### A survey of crystals with the rock-salt structure by calculated degree of spin polarisation near the Fermi level, density of states near the Fermi level, lattice parameter a and maximum atomic spin moment

In what follows, 7 crystals with the rock-salt structure are compared by their degree of spin polarisation near the Fermi level, density of states near the Fermi level, lattice parameter a and maximum atomic spin moment, all calculated with r2SCAN in VASP.

```
crystal	degree of spin polarisation (%)	DOS within 0.2 eV of the Fermi level (states/eV per atom)	a (Å)	max. spin moment of an atom (μB)
NdTe	86.3	2.1	6.43	3.098
HoBi	74.9	0.7	6.33	3.796
HoSb	72.1	0.5	6.20	3.826
HoTe	84.9	2.4	6.20	3.548
HoP	24.7	0.1	5.64	3.880
HoS	82.3	1.6	5.52	3.611
CoO	99.4	1.8	4.21	2.690
```

At the top of the range in maximum atomic spin moment stands HoP with 3.880 μB, while CoO, with 2.690 μB, sits at the bottom. Without exception, ranking the crystals by maximum atomic spin moment gives the opposite sequence to ranking them by degree of spin polarisation near the Fermi level.